The values of gap between filled and empty levels and maximum atomic spin moment below were calculated, not measured. They cover 9 point defects in crystals that contain germanium and were obtained with PBE0@PBE in GPAW 26.7.0. The geometries used here were relaxed with PBEsol first.

```
crystal    crystal structure                                          defect  gap between filled and empty levels (eV)  max. spin moment of an atom (μB)
Ge3N4                  I-43d                       C-doped, cell of 28 atoms                                     2.899                             0.236
SiGe2SnO8                 C2                      Al-doped, cell of 24 atoms                                     1.389                             0.168
Ge3Sn3N8                  R3                       C-doped, cell of 28 atoms                                     2.186                             0.235
GeO2                  P3_121                       H-doped, cell of 27 atoms                                     2.058                             0.163
SiGe5N8                   Pm                       C-doped, cell of 28 atoms                                     2.429                             0.241
SiGeO4                  Cmmm  6.25% N, −1% biaxial strain in the (001) plane                                     3.245                             0.283
ZnGeO3                   R-3             Zn-on-Ge antisite, cell of 40 atoms                                     1.411                             0.180
Si3GeO8                   C2      Si vacancy (site 1 of 2), cell of 23 atoms                                     3.186                             0.587
Si5GeN8                  I-4                       C-doped, cell of 28 atoms                                     2.980                             0.228
```

Of all entries, SiGeO4 with 6.25% N has the largest gap between filled and empty levels (3.245 eV). Al-doped SiGe2SnO8 has the smallest (1.389 eV). Where the maximum atomic spin moment is larger, the gap between filled and empty levels is usually larger too. One exception involves C-doped SiGe5N8 and C-doped Si5GeN8. Of the two, C-doped SiGe5N8 has the larger maximum atomic spin moment, 0.241 μB to 0.228 μB. Its gap between filled and empty levels, at 2.429 eV, is smaller than the 2.980 eV of C-doped Si5GeN8.